Computed mean nearest-neighbour distance, surface energy and band gap of films with (11-20) faces

The table that follows gives calculated values of mean nearest-neighbour distance, surface energy and band gap for 10 films with (11-20) faces. All calculations were run in VASP 6.6.1 with r2SCAN.

| crystal | crystal structure | film | mean nearest-neighbour distance (Å) | surface energy (J/m²) | band gap (eV) |
|---|---|---|---|---|---|
| ScBN2(11-20) | P3m1 | 9.1 Å | 1.6034 | -2.048 | 1.32 |
| AlGaAsN(11-20) | R3m | 7.1 Å | 2.0011 | 0.293 | 0.76 |
| InSb(11-20) | wurtzite | 4.7 Å | 2.7884 | 0.352 | 1.61 |
| KCrS2(11-20) | R-3m | 3.6 Å | 2.5156 | 0.431 | 0.00 |
| In2AsP(11-20) | P3m1 | 6.3 Å | 2.5567 | 0.609 | 1.42 |
| InAg2Au(11-20) | P3m1 | 4.5 Å | 2.7614 | 0.762 | 0.00 |
| ScBC(11-20) | P6_3/mmc | 4.4 Å | 1.8798 | 2.184 | 0.00 |
| NbN(11-20) | WC type | 8.8 Å | 2.1552 | 3.198 | 0.00 |
| Ti4CN3(11-20) | R-3m | 4.5 Å | 2.0593 | 3.339 | 0.00 |
| TaN(11-20) | WC type | 8.8 Å | 2.1547 | 3.457 | 0.00 |

At the upper end of the mean nearest-neighbour distance values stands InSb(11-20) with 2.7884 Å. The lower end is held by ScBN2(11-20), with 1.6034 Å. In this set, knowing the band gap of a crystal says little about its mean nearest-neighbour distance.